Below you'll find substitution energy and distance to the site's neighbours for 7 lead-doped crystals. These are calculated values (PET-MAD-S 1.6, run in UPET 0.3.1).

```
crystal    crystal structure                      defect  substitution energy (eV)  mean distance to neighbours (Å)
Th2Sn3Bi3               R-3m  Pb-doped, cell of 32 atoms                    -0.011                           3.4615
Y5Si3               P6_3/mcm  Pb-doped, cell of 32 atoms                     0.324                           3.2956
Ti5Ga4              P6_3/mcm  Pb-doped, cell of 36 atoms                     0.786                           2.8997
BaZnPdSb2             P4/nmm  Pb-doped, cell of 30 atoms                     0.411                           2.8207
CaBe2Ge2              P4/nmm  Pb-doped, cell of 30 atoms                     1.195                           2.5651
AlCo               CsCl type  Pb-doped, cell of 32 atoms                     3.947                           2.5383
Zr5HfN6                  P-1  Pb-doped, cell of 24 atoms                     6.317                           2.4764
```

Pb-doped Th2Sn3Bi3 has the largest distance to the site's neighbours in the table (3.4615 Å), and Pb-doped Zr5HfN6 has the smallest distance to the site's neighbours (2.4764 Å). As a rule, a higher substitution energy goes along with a smaller distance to the site's neighbours in this table, though it doesn't hold for every pair. Pb-doped Ti5Ga4 doesn't fit that tendency. Its substitution energy is higher than that of Pb-doped BaZnPdSb2 (0.786 eV against 0.411 eV), yet its distance to the site's neighbours is larger (2.8997 Å against 2.8207 Å).

These are neutral defects, with energies given for atom exchange with the pure elements.